For 16 films with (010) faces, the surface energy, minimum direct gap and electron affinity were computed with PBEsol, using Quantum ESPRESSO 7.5. The results are given in the table.

```
crystal	crystal structure	film	surface energy (J/m²)	minimum direct gap (eV)	electron affinity (eV)
LaYO3(010)	P2_1/m	7.5 Å	1.170	3.213	1.3
Cs2HfS3(010)	P2_1/m	7.7 Å	0.185	2.602	1.8
MgGeN2(010)	Pna2_1	10.0 Å	1.806	2.181	3.4
AlGaIn2P4(010)	Cm	4.0 Å	0.593	2.021	3.8
GaIn3P4(010)	Cm	4.1 Å	0.542	1.934	3.7
MgZn2CdTe4(010)	Cm	11.0 Å	0.314	1.719	3.6
Al2In3As2P3(010)	Cm	8.2 Å	0.693	1.382	4.1
AlGaPN(010)	Cm	5.2 Å	1.035	1.234	4.0
Al3InN4(010)	Cm	4.8 Å	2.075	1.170	4.1
Al6SbAsP4(010)	Cm	11.9 Å	0.985	1.060	4.5
Ga2In3As2P3(010)	Imm2	4.1 Å	0.550	1.044	3.9
Sc2GaN3(010)	Immm	6.7 Å	1.123	1.030	3.2
Sc2GeTe2Se2(010)	Imm2	5.7 Å	0.261	0.980	4.3
MgZnO2(010)	C2/m	7.5 Å	1.935	0.913	4.0
AlIn2SbAs2(010)	Imm2	8.6 Å	0.575	0.721	4.0
AlIn2Sb2P(010)	Cm	6.6 Å	0.582	0.664	4.7
```

AlIn2Sb2P(010) has the largest electron affinity in the table (4.7 eV), and LaYO3(010) the smallest (1.3 eV). Crystals with a larger minimum direct gap mostly have a smaller electron affinity, though this is a tendency and not a strict rule. Compare Al2In3As2P3(010) with Sc2GaN3(010). Although Al2In3As2P3(010) has the larger minimum direct gap (1.382 eV versus 1.030 eV), its electron affinity of 4.1 eV is larger than the 3.2 eV of Sc2GaN3(010). Al6SbAsP4(010) and AlIn2SbAs2(010) do not follow the tendency either. Although the minimum direct gap of Al6SbAsP4(010) is larger (1.060 eV versus 0.721 eV), Al6SbAsP4(010) has an electron affinity that is larger than that of AlIn2SbAs2(010), 4.5 eV versus 4.0 eV. Averaged over the 7 crystals that contain aluminium, the electron affinity is 4.2 eV. For the remaining crystals the mean is 3.2 eV.